Calculations with PET-OMat-S in UPET have given us the minimum optical phonon frequency, Young's modulus and maximum zone-centre phonon frequency without LO shift of 11 crystals of space group Cmm2, which are set out in the table below.

```
crystal       min. optical phonon at Γ (cm⁻¹)  Young's modulus (GPa)  max. phonon at Γ, no LO shift (cm⁻¹)
NbW2Mo3                                    67                    278                                   247
Mg3Zn3Cd2Se8                               47                     52                                   309
MgCd3Se2S2                                 46                     45                                   309
Li3TaTe2Se2                                38                     11                                   364
MnCu3Se2S2                                 65                     39                                   366
Ta2WMoSi8                                  98                    340                                   392
Fe7CoB4                                   113                    319                                   547
IrRu2MoO8                                 173                    254                                   666
HfTi2NbO8                                 103                    253                                   730
Zr2NbVO8                                   51                    202                                   760
NbVIr2O8                                  146                    245                                   771
```

Of all the entries, IrRu2MoO8 shows the highest minimum optical phonon frequency, namely 173 cm⁻¹, and Li3TaTe2Se2 the lowest, namely 38 cm⁻¹. In most cases, the crystals whose Young's modulus is higher are also those whose minimum optical phonon frequency is higher. This tendency does not hold everywhere. NbW2Mo3 has a higher Young's modulus than NbVIr2O8 (278 GPa against 245 GPa), yet its minimum optical phonon frequency of 67 cm⁻¹ is lower than the 146 cm⁻¹ of NbVIr2O8. The minimum optical phonon frequency of IrRu2MoO8 and of HfTi2NbO8 differs clearly (173 cm⁻¹ and 103 cm⁻¹) even though their Young's modulus is nearly identical (254 GPa and 253 GPa).